Formation energies for a set of crystals that contain tungsten

PBE+D3(BJ) calculations in GPAW 26.7.0 give the formation energies of the 7 crystals that contain tungsten listed here. The mean atomic mass follows directly from each formula.

| crystal | mean atomic mass (u) | formation energy (eV/atom) |
|---|---|---|
| ZrWTe2Se2 (P2/m) | 115 | -0.577 |
| WMoSe4 (Pmn2_1) | 99 | -0.513 |
| NbWTeS3 (P-6m2) | 83 | -0.832 |
| ReWS4 (P-3m1) | 83 | -0.678 |
| TaWS4 (C2/m) | 82 | -1.065 |
| TaW2SnS8 (Pmm2) | 77 | -0.722 |
| NbVW2S8 (Pmm2) | 64 | -1.017 |

As a rule, where the formation energy is higher, the mean atomic mass is higher too. One exception is WMoSe4. Its formation energy is higher than that of ZrWTe2Se2, -0.513 eV/atom against -0.577 eV/atom, but its mean atomic mass is lower, 99 u against 115 u. The highest formation energy in the table belongs to WMoSe4, -0.513 eV/atom, the lowest to TaWS4, -1.065 eV/atom.